Point defects in crystals that contain aluminium: maximum gap near the Fermi level and maximum shift of a host atom

The table lists 13 point defects in crystals that contain aluminium with their maximum gap near the Fermi level and maximum shift of a host atom. I calculated all values with PBEsol in GPAW 26.7.0.

\begin{tabular}{lrrrr}
\hline
crystal & crystal structure & defect & max. gap near the Fermi level (eV) & max. shift of a host atom (Å) \\
\hline
AlGa4As5 & Imm2 & Al interstitial, cell of 31 atoms & 0.5 & 2.44 \\
AlIn5P6 & Cm & In vacancy (site 2 of 5), cell of 23 atoms & 0.9 & 0.31 \\
Al3Ga2As5 & R3m & Al-on-Ga antisite (site 1 of 2), cell of 30 atoms & 1.1 & 0.01 \\
AlAs & wurtzite & Al interstitial, cell of 49 atoms & 0.9 & 0.10 \\
AlGa2As3 & Cm & Al vacancy (site 1 of 2), cell of 23 atoms & 0.5 & 0.28 \\
Al3As2P & P3m1 & Li interstitial, cell of 25 atoms & 1.2 & 0.07 \\
Al2AsP & R3m & P vacancy, −1\% biaxial strain in the (0001) plane, cell of 27 atoms & 0.8 & 0.58 \\
AlGaF6 & P4/mmm & Al interstitial, cell of 33 atoms & 3.5 & 0.18 \\
AlP & zinc blende & P-on-Al antisite, cell of 54 atoms & 0.6 & 0.04 \\
Al3InN4 & P-43m & Al vacancy, cell of 31 atoms & 1.7 & 0.32 \\
Cr3AlCl4O4 & – & Cr vacancy (6-fold site), sheet, cell of 23 atoms & 0.3 & 0.23 \\
Ga3AlAs4 & Amm2 & Ga vacancy (site 1 of 2), cell of 31 atoms & 0.5 & 0.28 \\
LiAlS2 & R3m & H interstitial, cell of 29 atoms & 1.6 & 0.32 \\
\hline
\end{tabular}

There is no evident trend connecting the maximum shift of a host atom with the maximum gap near the Fermi level in these data. The largest maximum gap near the Fermi level in the table belongs to the Al interstitial in AlGaF6, at 3.5 eV, and the smallest to the Cr vacancy in Cr3AlCl4O4, at 0.3 eV.